# Crystals that contain germanium: minimum direct gap and mean nearest-neighbour distance from calculation

The table below lists the minimum direct gap and mean nearest-neighbour distance of 9 crystals that contain germanium, all calculated with r2SCAN in the unnamed plane-wave code.

\begin{tabular}{lrr}
\hline
crystal & minimum direct gap (eV) & mean nearest-neighbour distance (Å) \\
\hline
SiGe4 (I-4m2) & 0.6 & 2.4296 \\
Sc2Ge3Te3Se3 (C2/m) & 0.6 & 2.7737 \\
ZrSi5Ge6 (C2) & 0.8 & 2.4221 \\
GeSnC6 (P-42m) & 1.1 & 1.7685 \\
TiGeO4 (Pmn2\_1) & 2.1 & 1.8992 \\
Li4Cd2GeSnS8 (Pm) & 2.6 & 2.3634 \\
GeSn3O8 (P312) & 2.9 & 1.8452 \\
Si4GeC5 (R3m) & 3.7 & 1.8935 \\
GeO2 (C222\_1) & 4.3 & 1.7310 \\
\hline
\end{tabular}

In most cases, a larger mean nearest-neighbour distance goes together with a smaller minimum direct gap. This does not hold for Li4Cd2GeSnS8 compared with GeSnC6. With a larger mean nearest-neighbour distance, 2.3634 Å versus 1.7685 Å, Li4Cd2GeSnS8 nonetheless has a larger minimum direct gap, 2.6 eV versus 1.1 eV.